# Table: density, isotopically pure lattice thermal conductivity at 300 K and volume per atom for crystals of space group P-43m

This table holds the density, isotopically pure lattice thermal conductivity at 300 K and volume per atom for 13 crystals of space group P-43m. None of it is measured: the numbers were computed with PET-MAD-S 1.6, using UPET. The mean atomic mass is not a calculated result. It follows directly from the formula.

| crystal | density (g/cm³) | mean atomic mass (u) | lattice thermal conductivity at 300 K, single isotopes (W/(m K)) | volume per atom (Å³) |
|---|---|---|---|---|
| Al3BN4 | 3.34 | 18.5 | 104.2 | 9.2 |
| AlGa3P4 | 3.68 | 45.0 | 53.3 | 20.3 |
| B4As3N | 5.10 | 35.3 | 73.9 | 11.5 |
| Ga4AsP3 | 4.45 | 55.8 | 43.3 | 20.8 |
| Zn4Te3S | 5.38 | 84.5 | 13.5 | 26.1 |
| Ga4BiP3 | 5.27 | 72.6 | 15.5 | 22.9 |
| GaB3P4 | 3.45 | 28.3 | 116.8 | 13.6 |
| B4Sb3P | 5.63 | 54.9 | 190.1 | 16.2 |
| Zn4Se3S | 5.02 | 66.3 | 19.5 | 21.9 |
| AlB3N4 | 3.44 | 14.4 | 158.5 | 7.0 |
| Ga3AlAs4 | 4.87 | 67.0 | 32.7 | 22.8 |
| B4AsN3 | 4.27 | 20.0 | 40.6 | 7.8 |
| Ga4SbP3 | 4.61 | 61.7 | 36.1 | 22.2 |

There is a rough trend in the table: a higher mean atomic mass mostly comes with a lower isotopically pure lattice thermal conductivity at 300 K. An exception to watch for is B4Sb3P. Its mean atomic mass of 54.9 u is above the 20.0 u of B4AsN3, and still its isotopically pure lattice thermal conductivity at 300 K (190.1 W/(m K)) is higher than that of B4AsN3 (40.6 W/(m K)). The mean isotopically pure lattice thermal conductivity at 300 K is 114.0 W/(m K) among the 6 crystals that contain boron and 30.6 W/(m K) among the rest. For Ga4AsP3 43.3 W/(m K), Ga4SbP3 36.1 W/(m K), Ga4BiP3 15.5 W/(m K), where one element steps down its group, the isotopically pure lattice thermal conductivity at 300 K drops steadily from one member to the next. The isotopically pure lattice thermal conductivity at 300 K ranges from 13.5 W/(m K) for Zn4Te3S up to 190.1 W/(m K) for B4Sb3P.